Here I collect 8 crystals of space group I4/mmm together with their mean nearest-neighbour distance, density of states near the Fermi level and maximum zone-centre phonon frequency without LO shift. All values come from my own r2SCAN+rVV10 calculations in the unnamed plane-wave code.

| crystal | mean nearest-neighbour distance (Å) | DOS within 0.2 eV of the Fermi level (states/eV per atom) | max. phonon at Γ, no LO shift (cm⁻¹) |
|---|---|---|---|
| Ti2CS2 | 2.2308 | 0.24 | 569.0 |
| PdBi2 | 2.9586 | 0.40 | 101.2 |
| LiCd2P2 | 2.6874 | 0.37 | 241.7 |
| Ti2Se2C | 2.2872 | 0.39 | 534.7 |
| Ti2CO2 | 2.0408 | 0.09 | 749.5 |
| CdBi2 | 3.3046 | 0.53 | 97.9 |
| LiMg2P2 | 2.6948 | 0.39 | 352.3 |
| Ti2Te2C | 2.3772 | 0.73 | 536.5 |

Of the crystals in the table, Ti2CO2 has the highest maximum zone-centre phonon frequency without LO shift (749.5 cm⁻¹) and CdBi2 the lowest (97.9 cm⁻¹). On the whole, crystals with a larger mean nearest-neighbour distance have a lower maximum zone-centre phonon frequency without LO shift, though the rule is not strict. Compare LiMg2P2 and LiCd2P2. The mean nearest-neighbour distance is 2.6948 Å for LiMg2P2 and 2.6874 Å for LiCd2P2, the maximum zone-centre phonon frequency without LO shift 352.3 cm⁻¹ and 241.7 cm⁻¹. Here the crystal with the larger mean nearest-neighbour distance has the higher maximum zone-centre phonon frequency without LO shift, contrary to the trend. The 4 crystals that contain titanium have a mean maximum zone-centre phonon frequency without LO shift of 597.4 cm⁻¹, the others one of 198.3 cm⁻¹.